Table of minimum direct gaps for crystals of space group C222

Listed below are the minimum direct gaps of 15 crystals of space group C222. The numbers come from calculations with PBEsol as the method and GPAW 26.7.0 as the code. Before these calculations, the crystal structures had been relaxed with PBE. Mean atomic masses were worked out from the formulas and do not depend on the method of calculation.

<table>
<tr><th>crystal</th><th>minimum direct gap (eV)</th><th>mean atomic mass (u)</th></tr>
<tr><td>AlGa5As6</td><td>0.401</td><td>68.8</td></tr>
<tr><td>Si2GeO6</td><td>4.490</td><td>25.0</td></tr>
<tr><td>Si2CO6</td><td>5.978</td><td>18.2</td></tr>
<tr><td>Ti2GeO6</td><td>3.665</td><td>29.4</td></tr>
<tr><td>Ge2SnO6</td><td>2.340</td><td>40.0</td></tr>
<tr><td>HfSi2O6</td><td>5.140</td><td>36.7</td></tr>
<tr><td>Zr2HfGeS8</td><td>0.548</td><td>57.5</td></tr>
<tr><td>TiSi2O6</td><td>4.152</td><td>22.2</td></tr>
<tr><td>ZrHf2TiO8</td><td>2.936</td><td>52.0</td></tr>
<tr><td>Zr2GeO6</td><td>4.635</td><td>39.0</td></tr>
<tr><td>Cr2MoSi6</td><td>0.398</td><td>40.9</td></tr>
<tr><td>Y2TaNbO8</td><td>2.086</td><td>48.3</td></tr>
<tr><td>AlGa5P6</td><td>1.576</td><td>46.8</td></tr>
<tr><td>Si2SnO6</td><td>3.147</td><td>30.1</td></tr>
<tr><td>Zr2HfTiO8</td><td>2.941</td><td>44.7</td></tr>
</table>

In most pairs of crystals, the one with the larger minimum direct gap has the lower mean atomic mass. Compare ZrHf2TiO8 with Cr2MoSi6: although ZrHf2TiO8 has the larger minimum direct gap, 2.936 eV as opposed to 0.398 eV, its mean atomic mass (52.0 u) is higher than that of Cr2MoSi6 (40.9 u).